For 7 point defects in crystals that contain magnesium, the gap between filled and empty levels and distance to the site's neighbours given here were obtained from r2SCAN calculations carried out with VASP.

| crystal | crystal structure | defect | gap between filled and empty levels (eV) | mean distance to neighbours (Å) |
|---|---|---|---|---|
| MgSc2S4 | spinel | Y-doped, cell of 28 atoms | 2.020 | 2.7068 |
| Mg2VBr6 | P-31m | 16.7% Se | 0.603 | 2.5508 |
| MgS | rock salt | Se-doped, cell of 54 atoms | 3.376 | 2.6574 |
| MgZn2O3 | P2_1/m | Al-doped, cell of 24 atoms | 0.000 | 1.9651 |
| Mg3ZnO4 | P3m1 | Ga-doped, cell of 32 atoms | 0.000 | 1.9065 |
| MgCd2S3 | P6_3mc | Hg-doped, cell of 36 atoms | 1.920 | 2.5625 |
| MgCdC2O6 | R-3 | Li-doped, cell of 40 atoms | 0.000 | 2.1305 |

- A mean gap between filled and empty levels of 2.439 eV is found for the 3 crystals that contain sulfur, against 0.151 eV for all other entries.
- The gap between filled and empty levels and the distance to the site's neighbours tend to rise together: where the gap between filled and empty levels is larger, the distance to the site's neighbours is mostly larger too.
- Se-doped MgS and Y-doped MgSc2S4 go against this: Se-doped MgS has the larger gap between filled and empty levels of the two (3.376 eV against 2.020 eV), yet its distance to the site's neighbours is smaller (2.6574 Å against 2.7068 Å).